For 7 sheets that contain phosphorus, the table gives the energy above the bulk, minimum direct gap, electron affinity and mean nearest-neighbour distance as we calculate them with rVV10, using the unnamed plane-wave code.

```
crystal            form  energy above the bulk (J/m²)  minimum direct gap (eV)  electron affinity (eV)  mean nearest-neighbour distance (Å)
MgPSe3     single layer                          0.32                      1.9                   4.110                                 2.34
SiP            2 layers                          0.38                      1.4                   4.130                                 2.29
AgBP2S6        3 layers                          0.31                      1.1                   4.692                                 2.06
GaAsP2Se6      2 layers                          0.34                      1.0                   4.533                                 2.38
Ge3As2P        2 layers                          0.48                      0.9                   4.318                                 2.45
AlB3P4     single layer                          0.37                      0.6                   4.942                                 1.94
BP             4 layers                          0.39                      0.2                   5.003                                 1.86
```

Ge3As2P has the largest mean nearest-neighbour distance in the table, 2.45 Å, and BP has the smallest mean nearest-neighbour distance, 1.86 Å. Sorting the rows by mean nearest-neighbour distance shows that the electron affinity mostly drops along the way, so a larger mean nearest-neighbour distance tends to mean a smaller electron affinity. The tendency does not hold for GaAsP2Se6 and SiP. Although GaAsP2Se6 has the larger mean nearest-neighbour distance of the two, 2.38 Å against 2.29 Å, its electron affinity of 4.533 eV is larger than the 4.130 eV of SiP.